Lattice parameter a and lattice parameter b for a set of crystals of space group P1 that contain sulfur

Listed below are the lattice parameter a and lattice parameter b of 9 crystals of space group P1 that contain sulfur, as calculated in the unnamed code with PBE+D3(BJ).

| crystal | a (Å) | b (Å) |
|---|---|---|
| Bi6Sb2Te10SeS | 8.591 | 8.5979 |
| Sb8Te6Se5S | 8.251 | 8.2636 |
| Sb4Te3SeS2 | 8.173 | 8.1902 |
| Nb3WSe4S4 | 6.644 | 6.6459 |
| WTeS | 6.606 | 6.6316 |
| Nb5W3Se8S8 | 6.613 | 6.6142 |
| Nb3W5Se8S8 | 6.540 | 6.5407 |
| PtSeS | 6.035 | 6.0412 |
| Si2Se3S | 5.708 | 5.7518 |

The largest lattice parameter a in the table belongs to Bi6Sb2Te10SeS, at 8.591 Å, while the smallest is that of Si2Se3S, at 5.708 Å. In most cases, a larger lattice parameter a is accompanied by a larger lattice parameter b. Compared with WTeS, Nb5W3Se8S8 has the larger lattice parameter a (6.613 Å against 6.606 Å) and nevertheless the smaller lattice parameter b (6.6142 Å against 6.6316 Å), contrary to the tendency. Separating the 3 crystals that contain antimony from the remainder gives mean values of the lattice parameter a of 8.338 Å and 6.358 Å, respectively.